**Calculated minimum direct gap and density for crystals that contain indium**

Below you'll find minimum direct gap and density for 9 crystals that contain indium. These are calculated values. I used VASP with rev-vdW-DF2.

| crystal | minimum direct gap (eV) | density (g/cm³) |
|---|---|---|
| InS (P-6m2) | 0.612 | 4.59 |
| InBr3 (R-3) | 2.397 | 4.72 |
| ScInSe3 (P3m1) | 0.847 | 4.92 |
| InAgBrCl (Amm2) | 1.795 | 5.05 |
| AlIn7Te8 (Cm) | 0.294 | 5.39 |
| Ga3InTe4 (P3m1) | 0.158 | 5.42 |
| Ga7InN8 (Cmm2) | 0.951 | 6.23 |
| AlIn3O6 (R3) | 1.777 | 6.61 |
| NbInPb2O6 (Pmm2) | 2.481 | 7.85 |

Density and minimum direct gap don't seem related here. Neither one tells you much about the other. The density ranges from 4.59 g/cm³ for InS to 7.85 g/cm³ for NbInPb2O6.